## Crystals of space group P6_3mc that contain oxygen: lattice parameter c, refractive index and volume per atom

Calculated values of lattice parameter c, refractive index and volume per atom for 7 crystals of space group P6_3mc that contain oxygen follow. Method: PBEsol, program: unnamed code.

| crystal | c (Å) | long-wavelength refractive index | volume per atom (Å³) |
|---|---|---|---|
| HfGeO4 | 9.76 | 1.523 | 25.257 |
| YGaCO | 10.42 | 2.803 | 13.457 |
| TiGeO4 | 9.41 | 1.628 | 22.624 |
| GeSnO4 | 9.68 | 1.599 | 24.637 |
| YAlCO | 10.39 | 2.745 | 13.204 |
| CuCNO | 10.90 | 2.063 | 11.957 |
| CaAlAsO | 11.21 | 2.568 | 18.287 |

Crystals with a larger volume per atom mostly have a lower refractive index. YGaCO and CuCNO go against this: YGaCO has the larger volume per atom (13.457 Å³ against 11.957 Å³), yet its refractive index is higher, 2.803 against 2.063. 3 entries contain germanium. Their refractive index averages 1.583, compared with 2.545 for the others.